**Crystals of space group C2/m: bulk modulus, minimum optical phonon frequency, Young's modulus and maximum atomic spin moment**

The following values of bulk modulus, minimum optical phonon frequency, Young's modulus and maximum atomic spin moment were obtained by calculation for 7 crystals of space group C2/m. All calculations used PBE as implemented in the unnamed plane-wave code.

```
crystal,bulk modulus (GPa),min. optical phonon at Γ (cm⁻¹),Young's modulus (GPa),max. spin moment of an atom (μB)
Nb3Cr2N5,272.1,-76,327,2.17
Sr2HfRuO6,163.0,49,166,1.09
Li2TiCoO4,116.6,-74,156,2.47
MnGa2FeF10,87.8,37,89,4.07
K2MgMnF6,51.8,81,67,4.19
Na2FeCoF6,56.9,75,59,3.48
Na2MnFeF6,53.8,60,51,4.20
```

A higher bulk modulus mostly goes together with a smaller maximum atomic spin moment in this table. Nb3Cr2N5 and Sr2HfRuO6 do not follow the tendency. The bulk modulus is 272.1 GPa for Nb3Cr2N5 and 163.0 GPa for Sr2HfRuO6, so higher for Nb3Cr2N5, while the maximum atomic spin moment of Nb3Cr2N5 (2.17 μB) is larger than that of Sr2HfRuO6 (1.09 μB). Of all entries, Na2MnFeF6 has the largest maximum atomic spin moment (4.20 μB) and Sr2HfRuO6 the smallest (1.09 μB). Averaged over the 4 crystals that contain fluorine, the maximum atomic spin moment is 3.99 μB, against 1.91 μB for the remaining crystals.

Any negative value among the phonon frequencies below stands for an imaginary frequency. It follows that the structure is not stable in this arrangement.